# Calculated volume per atom, effective electron mass and band gap for crystals of space group I4/mmm that contain oxygen

Listed here are 7 crystals of space group I4/mmm that contain oxygen and their volume per atom, effective electron mass and band gap, each value calculated by SIESTA with PBEsol.

```
crystal        volume per atom (Å³)  electron mass (mₑ)  band gap (eV)
Ba3Y2O6                       18.33                 1.3           2.60
Ba3Sc2O6                      16.48                 1.1           2.00
BaO2                          16.24                 0.5           2.13
Ca2HfO4                       13.96                 0.5           3.40
Ba4ZrTiSn2O12                 13.96                 0.3           1.78
Ca2SnO4                       13.90                 0.4           2.60
Sr2SiO4                       11.97                 0.5           4.21
```

On the whole, effective electron mass follows volume per atom: the larger the volume per atom, the larger the effective electron mass, with exceptions. One exception: the volume per atom of Ba4ZrTiSn2O12 is larger than that of Sr2SiO4, 13.96 Å³ against 11.97 Å³, yet its effective electron mass, 0.3 mₑ, is smaller than 0.5 mₑ. Mean volume per atom: 16.25 Å³ for the 4 crystals that contain barium, 13.28 Å³ for the others.